Change in volume per atom and distance to the site's neighbours across point defects in crystals that contain arsenic

For 9 point defects in crystals that contain arsenic I calculated the change in volume per atom and distance to the site's neighbours with LDA, using CP2K, and collected the results below.

| crystal | crystal structure | defect | change in volume (%) | mean distance to neighbours (Å) |
|---|---|---|---|---|
| In6As5N | P31m | Al-doped, cell of 36 atoms | -1.5 | 1.88 |
| As4P | Cm | Si-doped, cell of 30 atoms | -1.1 | 2.44 |
| AlInSbAs | P3m1 | Cd-doped, cell of 36 atoms | -0.8 | 2.63 |
| Ga4As3P | R3m | 6.25% Zn | -0.3 | 2.39 |
| InAs | zinc blende | Pb-doped, cell of 32 atoms | 1.2 | 2.72 |
| Al2AsP | P3m1 | Sn-doped, cell of 32 atoms | 2.2 | 2.57 |
| Ga2AsP | P-4m2 | 12.5% Hg | 2.4 | 2.49 |
| AlGa2SbAs2 | P3m1 | Sn-doped, cell of 24 atoms | 2.7 | 2.69 |
| In3AsP2 | P3m1 | Sb-doped, cell of 24 atoms | 2.8 | 2.73 |

The distance to the site's neighbours runs from 1.88 Å for Al-doped In6As5N up to 2.73 Å for Sb-doped In3AsP2. Change in volume per atom and distance to the site's neighbours tend to move together here. The crystals with a larger change in volume per atom mostly show a larger distance to the site's neighbours. Compare Ga2AsP with 12.5% Hg and Cd-doped AlInSbAs: Ga2AsP with 12.5% Hg has a change in volume per atom of 2.4 % and Cd-doped AlInSbAs one of -0.8 %, so Ga2AsP with 12.5% Hg has the larger change in volume per atom. Its distance to the site's neighbours is smaller, though: 2.49 Å for Ga2AsP with 12.5% Hg, 2.63 Å for Cd-doped AlInSbAs.